Crystals of four elements: effective hole mass and volume per atom

The following table collects effective hole mass and volume per atom for 8 crystals of four elements. These are calculated values, obtained with PBEsol using GPAW.

```
crystal,structure,hole mass (mₑ),volume per atom (Å³)
In2Ag2GeS6,Cc,0.93,22.6
YScInN3,I4mm,0.38,12.7
Al3InSb2As2,Fmm2,0.14,27.1
TiSnPb2O6,R3m,0.74,13.0
RbTiCuN2,P-4m2,1.39,16.4
KYSO,P2/m,0.52,21.5
ScAlInN3,Imm2,0.52,10.7
ZrTiGe2O6,P4mm,0.63,13.0
```

The effective hole mass of RbTiCuN2, 1.39 mₑ, is the largest in the table, while that of Al3InSb2As2, 0.14 mₑ, is the smallest. The effective hole mass and the volume per atom seem to vary independently of each other in this table.